Using SevenNet and SevenNet-0, we obtained the volume per atom, density and formation energy of 10 crystals that contain caesium, listed in the table that follows. The mean atomic mass needs no calculation beyond the formula of each crystal.

\begin{tabular}{lrrrr}
\hline
crystal & volume per atom (Å³) & mean atomic mass (u) & density (g/cm³) & formation energy (eV/atom) \\
\hline
Cs4SnPb3F12 (Im-3m) & 23.22 & 75.0 & 5.36 & -2.50 \\
CsLiTa2O6 (Pmm2) & 19.21 & 59.8 & 5.17 & -2.63 \\
Cs2GaAgF6 (Fm-3m) & 17.99 & 55.7 & 5.15 & -2.43 \\
Cs3Bi (Fm-3m) & 49.68 & 151.9 & 5.08 & -0.26 \\
CsTiTlF6 (P3m1) & 18.66 & 55.5 & 4.94 & -3.01 \\
Cs3CeF6 (Fm-3m) & 26.83 & 65.3 & 4.04 & -3.19 \\
Cs6Br4O (R-3c) & 45.62 & 103.0 & 3.75 & -1.67 \\
CsRb3Li2In2Cl12 (R3m) & 28.48 & 52.9 & 3.08 & -1.71 \\
CsRbSnCl6 (F-43m) & 33.40 & 61.1 & 3.04 & -1.59 \\
CsK3P2O6F2 (Pmn2\_1) & 18.74 & 31.9 & 2.82 & -2.43 \\
\hline
\end{tabular}

At the top end of the volume per atom values sits Cs3Bi with 49.68 Å³. At the bottom end is Cs2GaAgF6 with 17.99 Å³. On the whole, the volume per atom rises with the mean atomic mass. One departure concerns CsLiTa2O6 and CsRb3Li2In2Cl12. With 59.8 u, CsLiTa2O6 has a higher mean atomic mass than CsRb3Li2In2Cl12 with 52.9 u, but its volume per atom is smaller: 19.21 Å³ compared with 28.48 Å³. Of the crystals listed, 5 contain fluorine. Their volume per atom averages 21.09 Å³, against 35.28 Å³ for the remaining ones. It should be kept in mind that calculations like these do not show whether each of these crystals can be made, and some have so far existed only on paper.